### Films with (110) faces, calculated band gap, ionisation energy and electron affinity

Calculations with RPBE in Quantum ESPRESSO were performed for 10 films with (110) faces, and the resulting band gap, ionisation energy and electron affinity are collected in the table below. The geometries were taken from an earlier relaxation with PBEsol.

```
crystal	crystal structure	film	band gap (eV)	ionisation energy (eV)	electron affinity (eV)
ScCoTe(110)	half-Heusler	8.4 Å	0.16	3.4	3.24
C(110)	diamond	5.0 Å, H-capped	2.25	3.4	1.19
CsF(110)	rock salt	12.8 Å	4.14	5.0	0.86
NaBS2(110)	P2_1/c	8.5 Å	2.08	5.0	2.91
CdTe(110)	zinc blende	20.6 Å	1.21	5.1	3.92
CdSe(110)	zinc blende	4.3 Å	1.95	5.6	3.61
ZrHfO4(110)	I4_1/a	3.6 Å	3.79	5.9	2.14
ZnS(110)	zinc blende	17.1 Å	2.52	6.0	3.44
TiO2(110)	I4_1/amd	12.0 Å	2.34	6.6	4.31
YVO4(110)	I4_1/amd	7.5 Å	2.78	7.4	4.57
```

The electron affinity ranges from 0.86 eV for CsF(110) to 4.57 eV for YVO4(110). Crystals with a larger electron affinity mostly have a higher ionisation energy as well. This does not hold for ScCoTe(110) and CsF(110). The electron affinity of ScCoTe(110) is larger (3.24 eV against 0.86 eV), but its ionisation energy is lower (3.4 eV against 5.0 eV).